Results for point defects in crystals that contain germanium: change in volume per atom and distance to the site's neighbours

Calculations with PBEsol in the unnamed plane-wave code were carried out for 12 point defects in crystals that contain germanium. The table gives the resulting change in volume per atom and distance to the site's neighbours.

| crystal | crystal structure | defect | change in volume (%) | mean distance to neighbours (Å) |
|---|---|---|---|---|
| CdGeAs2 | I-42d | Bi-doped, cell of 40 atoms | 2.23 | 2.75 |
| Ge3As4 | P31c | O-doped, cell of 28 atoms | -1.00 | 1.98 |
| Ba2MgInGe2 | Pmm2 | Mn-doped, cell of 24 atoms | -1.57 | 2.49 |
| Ta2SiGe | Pmm2 | Sn-doped, cell of 32 atoms | 1.46 | 2.92 |
| SiGe | zinc blende | 12.5% In | 3.66 | 2.53 |
| Si3Ge5 | P3m1 | 5% Ga | -0.01 | 2.40 |
| MgTiGeO5 | Amm2 | Ag-doped, cell of 48 atoms | 1.67 | 2.27 |
| ZrHfTiGeO8 | I-4 | Bi-doped, cell of 48 atoms | 1.77 | 2.31 |
| Ge | diamond | Ru-doped, cell of 54 atoms | -0.51 | 2.37 |
| Si9GeSnC | Cm | 3.7% Co | -1.17 | 2.16 |
| SiGe9 | R3m | As-doped, cell of 40 atoms | 1.27 | 2.52 |
| GeO2 | rutile | 12.5% Pb | 6.05 | 2.09 |

The distance to the site's neighbours and the change in volume per atom do not appear to be related in any systematic way here.